### Volumes per atom of crystals that contain manganese

The volumes per atom listed here for 12 crystals that contain manganese are calculated values (PBE, the unnamed code). The mean atomic mass is given by the formula rather than calculated.

\begin{tabular}{lrrr}
\hline
crystal & structure & mean atomic mass (u) & volume per atom (Å³) \\
\hline
Mn3Si & Fm-3m & 48.22 & 10.8 \\
MnO & I4mm & 35.47 & 10.9 \\
MnSi & P2\_13 & 41.51 & 11.5 \\
MnNi2 & P6/mmm & 57.44 & 12.1 \\
MnSnO4 & P4/mmm & 39.61 & 12.4 \\
MnSiO & Immm & 33.01 & 13.6 \\
HfMnN2 & Cmmm & 65.36 & 15.9 \\
MnAs & NiAs type & 64.93 & 15.9 \\
MnHg3 & Cu3Au type & 164.18 & 21.6 \\
MnMoAs3 & cubic perovskite & 75.13 & 23.2 \\
MnIn3 & Im-3m & 99.85 & 26.1 \\
Mn2RuSe4 & P6/mmm & 75.26 & 36.3 \\
\hline
\end{tabular}

Of all entries, Mn2RuSe4 reaches the largest volume per atom, 36.3 Å³, while Mn3Si has the smallest volume per atom, 10.8 Å³. On the whole, the mean atomic mass is higher for crystals whose volume per atom is larger. Not every pair fits. Although the volume per atom of MnSiO is larger than that of Mn3Si (13.6 Å³, 10.8 Å³), its mean atomic mass, 33.01 u, is lower than the 48.22 u of Mn3Si. If the table is split, the 3 crystals that contain silicon come to a mean volume per atom of 12.0 Å³, the rest to 19.4 Å³.